# Computed bulk modulus, volume per atom and density for a set of crystals that contain nitrogen

Listed below are 15 crystals that contain nitrogen together with their bulk modulus, volume per atom and density. Each value comes from a calculation with PET-OMat-S in UPET 0.3.1.

| crystal | bulk modulus (GPa) | volume per atom (Å³) | density (g/cm³) |
|---|---|---|---|
| Al7InP4N4 (Cm) | 114 | 15.6 | 3.2 |
| Y4Sc3GaN8 (P2/m) | 164 | 13.0 | 5.4 |
| YSc4InN6 (P4mm) | 171 | 12.4 | 5.2 |
| ScAl2GaN4 (P3m1) | 165 | 11.9 | 3.9 |
| Hf4CN3 (Pm-3m) | 253 | 11.9 | 13.4 |
| YSc3GaN5 (R3m) | 183 | 11.8 | 5.1 |
| ZrHfNb2N4 (Pmc2_1) | 280 | 11.4 | 9.4 |
| ZnCr3N (Pm-3m) | 153 | 11.3 | 6.9 |
| Hf2Ti2NbN5 (I4mm) | 261 | 10.8 | 9.4 |
| Ta4WMoC2N4 (Cm) | 348 | 10.8 | 13.9 |
| TaMoCN (Pmm2) | 344 | 10.7 | 11.7 |
| TaWMo2CN3 (P3m1) | 339 | 10.5 | 12.1 |
| Sc2AlGaN4 (Cm) | 198 | 10.4 | 4.8 |
| HfTi4C2N3 (Imm2) | 254 | 10.3 | 7.0 |
| TaVCN (Pmn2_1) | 301 | 10.1 | 10.6 |

Of the crystals in the table, Ta4WMoC2N4 has the highest bulk modulus, at 348 GPa, and Al7InP4N4 has the lowest, at 114 GPa. The bulk modulus and the density mostly move in the same direction. A crystal with a higher bulk modulus usually also has a higher density.

Compare Sc2AlGaN4 and ZnCr3N: the bulk modulus is higher for Sc2AlGaN4 (198 GPa as opposed to 153 GPa), yet the density of Sc2AlGaN4 is lower, at 4.8 g/cm³ against 6.9 g/cm³. Splitting the table by whether the crystals contain molybdenum gives 3 crystals with a mean bulk modulus of 344 GPa, and a mean of 208 GPa for the rest. Two crystals with nearly equal bulk modulus are Hf4CN3 (253 GPa) and HfTi4C2N3 (254 GPa). Their density still differs clearly: 13.4 g/cm³ for Hf4CN3, 7.0 g/cm³ for HfTi4C2N3. The calculations do not establish that every crystal here can be made, and a few exist only on paper.